The table lists the outward shift of the neighbours and maximum shift of a host atom of 11 point defects in crystals that contain tin, calculated with LDA in CP2K.

| crystal | crystal structure | defect | mean outward shift of neighbours (Å) | max. shift of a host atom (Å) |
|---|---|---|---|---|
| Si6Ge5Sn | Cm | Si vacancy (site 4 of 6), cell of 23 atoms | -0.574 | 2.10 |
| Si2GeSn | Pmm2 | Sn vacancy, +1.5% biaxial strain in the (001) plane, cell of 31 atoms | -0.358 | 0.49 |
| Ge7Sn | Pmn2_1 | Ge-on-Sn antisite, cell of 32 atoms | -0.110 | 0.13 |
| CdSnAs2 | P-4m2 | As-on-Sn antisite, cell of 32 atoms | -0.108 | 0.11 |
| Cu2ZnSnS4 | I-4 | Cu vacancy (site 2 of 2), cell of 31 atoms | -0.094 | 0.10 |
| TiSnS4 | P3m1 | Sn vacancy, cell of 23 atoms | -0.057 | 1.06 |
| SnBiSbSe4 | R3m | Sn-on-Bi antisite, cell of 28 atoms | -0.011 | 0.11 |
| SnS2 | P6_3mc | S vacancy (site 1 of 2), cell of 23 atoms | 0.017 | 0.61 |
| MgSnO2 | Pm | Mg-on-Sn antisite (site 1 of 3), cell of 24 atoms | 0.030 | 0.34 |
| MgSn3O4 | I4mm | Mg-on-Sn antisite (site 2 of 2), cell of 32 atoms | 0.067 | 0.13 |
| Ge3Sn | P3m1 | Sn-on-Ge antisite (site 2 of 6), cell of 32 atoms | 0.105 | 0.12 |

The largest maximum shift of a host atom in the table is found for the Si vacancy in Si6Ge5Sn (2.10 Å), the smallest for the Cu vacancy in Cu2ZnSnS4 (0.10 Å). Within this set, the outward shift of the neighbours cannot be inferred from the maximum shift of a host atom, as no clear relation between them is seen.